Comparing mean nearest-neighbour distance, density of states near the Fermi level and formation energy across crystals of space group Imm2

We calculated mean nearest-neighbour distance, density of states near the Fermi level and formation energy for 12 crystals of space group Imm2. The method was PBE and the program was VASP. The results are collected in the table below. Unlike the other columns, the mean atomic mass was not computed. It is simply read off from the formula.

```
crystal,mean atomic mass (u),mean nearest-neighbour distance (Å),DOS within 0.2 eV of the Fermi level (states/eV per atom),formation energy (eV/atom)
SiPb2,147.5,2.78,0.22,0.398
CuAuSn2,124.5,2.69,0.34,-0.106
CaZrSi2Ge2,55.5,2.59,0.44,-0.281
Fe2CoNi,57.3,2.47,1.00,0.048
Cd6SiGeO2,80.7,2.46,0.19,-0.137
NaInCuS3,49.6,2.43,0.42,-0.370
CoNiIrSi6,53.2,2.34,0.27,-0.461
TaNbCN,75.0,2.24,0.52,-0.729
HfTa2Nb2C5,78.6,2.24,0.30,-0.722
ZrHfWN3,82.6,2.20,0.29,-1.141
ZrHfNb2MoN5,62.2,2.19,0.37,-1.147
Zn2CuO3,40.4,1.98,0.58,-1.046
```

On the whole, a larger mean nearest-neighbour distance goes with a higher formation energy in this table. A few crystals may not follow this. CuAuSn2 and Fe2CoNi go against this tendency. CuAuSn2 has the larger mean nearest-neighbour distance of the two (2.69 Å and 2.47 Å), but its formation energy of -0.106 eV/atom is lower than that of Fe2CoNi, which is 0.048 eV/atom.